**Calculated band gaps of crystals that contain magnesium**

The band gaps of 8 crystals that contain magnesium were computed with revPBE in ABINIT. The table collects the results. The crystal structures had been relaxed beforehand with PBEsol. The mean atomic mass is not a calculated result. It follows from the formula.

| crystal | structure | band gap (eV) | mean atomic mass (u) |
|---|---|---|---|
| MgHg4Te5 | I-4m2 | 0.0 | 146.5 |
| MgHg4Se5 | I-4m2 | 0.0 | 122.2 |
| MgHg4S5 | I-4m2 | 0.2 | 98.7 |
| Mg4Te3Se | P-4m2 | 2.4 | 69.9 |
| MgZnO2 | P3m1 | 1.9 | 30.4 |
| MgCuO2 | P-6m2 | 0.0 | 30.0 |
| Mg2ZrTiO6 | I4/m | 2.8 | 28.4 |
| Mg2OsH6 | Fm-3m | 3.4 | 27.2 |

The band gap tends to be smaller in crystals whose mean atomic mass is higher. MgHg4S5 and MgCuO2 go against this tendency. The mean atomic mass of MgHg4S5 is higher (98.7 u against 30.0 u), yet its band gap is larger (0.2 eV against 0.0 eV).